For 8 crystals of space group C2/m I calculated the density, net spin moment per atom and mean nearest-neighbour distance with PW91, using SIESTA. The results are in the table below.

```
crystal	density (g/cm³)	net moment per atom (μB)	mean nearest-neighbour distance (Å)
BaMoAs2O8	4.53	0.149	1.853
Al2CoRh	6.65	0.250	2.525
Sr3CdFe2O6	5.56	0.567	2.136
Li2ZrNiO4	4.69	0.250	2.070
Cr3S4	3.91	1.407	2.409
AlRuSb2O6	6.41	0.061	1.978
FeCo	8.24	2.240	2.447
BaMoP2O8	4.04	0.167	1.701
```

As a rule, the larger the net spin moment per atom, the larger the mean nearest-neighbour distance, although the trend is not strict. One exception is Cr3S4: its net spin moment per atom is larger than that of Al2CoRh (1.407 μB against 0.250 μB), yet its mean nearest-neighbour distance is smaller (2.409 Å against 2.525 Å). I can't tell from these calculations whether all of the crystals can be made. Some of them have so far only been described on paper.